**Crystals that contain nickel: maximum zone-centre phonon frequency without LO shift, longitudinal speed of sound and minimum optical phonon frequency**

We tabulate the maximum zone-centre phonon frequency without LO shift, longitudinal speed of sound and minimum optical phonon frequency for 12 crystals that contain nickel. Every entry was calculated. The method is PBEsol, and the program is the unnamed code.

```
crystal              max. phonon at Γ, no LO shift (cm⁻¹)  longitudinal speed of sound (km/s)  min. optical phonon at Γ (cm⁻¹)
NiCuPd4Sn2 (Pmmm)                                     223                                 4.8                            90.90
NiCuPdSn (Pmmm)                                       232                                 4.9                           114.62
ZnNiPd2 (P4/mmm)                                      242                                 4.8                            45.96
NaNi2 (cubic Laves)                                   300                                 5.5                           150.93
ThNi2P2 (P4/nmm)                                      347                                 5.5                            43.72
ThNi2Si2 (I4/mmm)                                     371                                 5.6                           103.48
AlNiCuIr (Pmmm)                                       373                                 5.3                            70.01
CaCoNiSi2 (I-4m2)                                     378                                 6.5                           195.28
Al2NiRu (P4/mmm)                                      386                                 6.9                           166.96
Al3CoNiCu (Amm2)                                      392                                 6.3                           107.74
Al4CoNi2Rh (Pmmm)                                     414                                 6.7                           135.68
NbNi4P2 (P4_2/mnm)                                    436                                 6.8                           126.85
```

The longitudinal speed of sound mostly grows with the maximum zone-centre phonon frequency without LO shift. A few crystals may break this pattern. Compare Al4CoNi2Rh with Al2NiRu. The maximum zone-centre phonon frequency without LO shift is higher for Al4CoNi2Rh, at 414 cm⁻¹ against 386 cm⁻¹. The longitudinal speed of sound of Al4CoNi2Rh, 6.7 km/s, is nevertheless lower than that of Al2NiRu, 6.9 km/s.